# The volume per atom and formation energy of crystals that contain strontium

Calculations with PBEsol, carried out in VASP 6.6.1, give the volume per atom and formation energy of the 9 crystals that contain strontium listed below.

\begin{tabular}{lrrr}
\hline
crystal & structure & volume per atom (Å³) & formation energy (eV/atom) \\
\hline
SrCaGe & Pnma & 29.7 & -0.637 \\
Sr2BN2Cl & R-3m & 20.2 & -1.544 \\
Sr2TaBiO6 & Pmm2 & 16.7 & -2.496 \\
SrO & P4/nmm & 16.6 & -2.561 \\
BaSr2Zr3O9 & P4/mmm & 14.3 & -3.383 \\
Sr2RuO4 & I4/mmm & 13.3 & -2.226 \\
BaSrHfTiO6 & P4/mmm & 13.2 & -3.350 \\
Sr3CaHf2Sn2O12 & P-4 & 13.2 & -2.925 \\
Sr2ZrTiO6 & Pmm2 & 13.1 & -3.307 \\
\hline
\end{tabular}

In most cases, a crystal with a larger volume per atom also has a higher formation energy. Compared with Sr3CaHf2Sn2O12, BaSr2Zr3O9 has the larger volume per atom (14.3 Å³ against 13.2 Å³). Even so, its formation energy is lower: -3.383 eV/atom against -2.925 eV/atom. Further, the formation energy of SrO (-2.561 eV/atom) is lower than that of Sr2RuO4 (-2.226 eV/atom), even though SrO has the larger volume per atom of the two, with 16.6 Å³ against 13.3 Å³.